This table covers 12 crystals of space group P4/mmm. Their formation energy and minimum direct gap were calculated with r2SCAN+rVV10 using VASP.

| crystal | formation energy (eV/atom) | minimum direct gap (eV) |
|---|---|---|
| Pb2TeSe | -0.564 | 0.32 |
| Pb4Se3S | -0.679 | 0.52 |
| LaMgNO | -2.010 | 1.11 |
| ScInN2 | -1.105 | 1.36 |
| YMgNO | -2.411 | 1.52 |
| SrMgO2 | -2.665 | 2.61 |
| NaScSn2O6 | -2.141 | 2.86 |
| Na2CaH2Cl2 | -1.289 | 3.14 |
| NaYSn2O6 | -2.365 | 3.33 |
| SrZr2PbO6 | -3.209 | 3.59 |
| NaSn2BiO6 | -1.736 | 3.62 |
| SrCaZr2O6 | -3.577 | 4.21 |

A larger minimum direct gap goes, on the whole, with a lower formation energy. Compared with SrMgO2, NaSn2BiO6 has a larger minimum direct gap, 3.62 eV against 2.61 eV. Even so, its formation energy of -1.736 eV/atom is higher than that of SrMgO2, -2.665 eV/atom. Another exception is formed by Na2CaH2Cl2 and YMgNO, since Na2CaH2Cl2 combines the larger minimum direct gap (3.14 eV, versus 1.52 eV for YMgNO) with a formation energy that is higher (-1.289 eV/atom, versus -2.411 eV/atom). Split by whether they contain oxygen, the crystals give mean minimum direct gaps of 2.86 eV for the 8 that do and 1.33 eV for the others. Whether each of these crystals can actually be made is not shown by such calculations. Some of them exist only on paper.